### Calculated Fermi velocity and density of states near the Fermi level of crystals of three elements

Calculations with PBE in FLEUR gave the Fermi velocity and density of states near the Fermi level of 13 crystals of three elements. These values are collected in the table. Relaxation of the structures was done first, with PBEsol. The column of mean atomic mass is not output of the calculations. It is taken from the formula.

| crystal | mean Fermi velocity (×10⁵ m/s) | DOS within 0.2 eV of the Fermi level (states/eV per atom) | mean atomic mass (u) |
|---|---|---|---|
| InAgAu (half-Heusler) | 11.24 | 0.4 | 139.89 |
| KZn2Ga (F-43m) | 7.75 | 0.4 | 59.90 |
| InCuTe2 (R-3m) | 6.56 | 0.6 | 108.39 |
| Lu2NiIr (Heusler) | 6.41 | 0.5 | 150.21 |
| TaVRh2 (P4/mmm) | 3.94 | 0.9 | 109.43 |
| Mn2SeO (R-3m) | 3.70 | 0.4 | 51.21 |
| TiHgPd2 (Heusler) | 3.53 | 0.9 | 115.32 |
| Li2LaIn (Heusler) | 3.53 | 0.3 | 66.90 |
| Co2NiRh (R-3m) | 2.94 | 1.3 | 69.87 |
| ZrNbN2 (P3m1) | 2.89 | 0.7 | 53.04 |
| Ga2FeCo (P4/mmm) | 2.73 | 0.7 | 63.56 |
| TiAl2Ru (Heusler) | 2.55 | 1.0 | 50.73 |
| TiRuSb (half-Heusler) | 2.32 | 1.4 | 90.23 |

Crystals with a higher density of states near the Fermi level mostly have a lower Fermi velocity. InCuTe2 and Li2LaIn break the tendency. With 0.6 states/eV per atom, the density of states near the Fermi level of InCuTe2 is higher than the 0.3 states/eV per atom of Li2LaIn. Its Fermi velocity, 6.56 ×10⁵ m/s, is higher than the 3.53 ×10⁵ m/s of Li2LaIn. In Fermi velocity, InAgAu leads the table with 11.24 ×10⁵ m/s. TiRuSb comes last with 2.32 ×10⁵ m/s.